For 11 point defects in crystals that contain zinc, we calculated the distance to the site's neighbours and change in volume per atom with r2SCAN+rVV10, using the unnamed code. The results are collected in the table below.

| crystal | crystal structure | defect | mean distance to neighbours (Å) | change in volume (%) |
|---|---|---|---|---|
| ZnGeO3 | R-3 | Sb-doped, cell of 40 atoms | 2.0571 | 3.190 |
| ZnGa2O4 | spinel | Ge-doped, cell of 28 atoms | 2.0896 | 2.992 |
| ZnO | wurtzite | Mo-doped, cell of 36 atoms | 1.9651 | 2.380 |
| Zn3Al2Se6 | R3 | I-doped, cell of 44 atoms | 2.9136 | 2.082 |
| ZnSe | wurtzite | Ge-doped, cell of 36 atoms | 2.6700 | 1.865 |
| ZrZn2 | cubic Laves | Cd-doped, cell of 24 atoms | 2.6543 | 1.794 |
| ZnCd2Te3 | Imm2 | Sb-doped, cell of 30 atoms | 3.0211 | 1.722 |
| Cu2ZnSnSe4 | I-42m | Pd-doped, cell of 32 atoms | 2.4777 | 0.734 |
| MgZnO2 | R3m | 25% Al | 1.8046 | 0.127 |
| MgZn7O8 | Amm2 | 12.5% N | 1.9657 | 0.006 |
| ZnS | P6_3mc | 16.7% Pt | 2.3418 | -0.442 |

Sb-doped ZnGeO3 has the largest change in volume per atom in the table, at 3.190 %, and ZnS with 16.7% Pt has the smallest change in volume per atom, at -0.442 %. The change in volume per atom and the distance to the site's neighbours do not appear to be related in any systematic way here.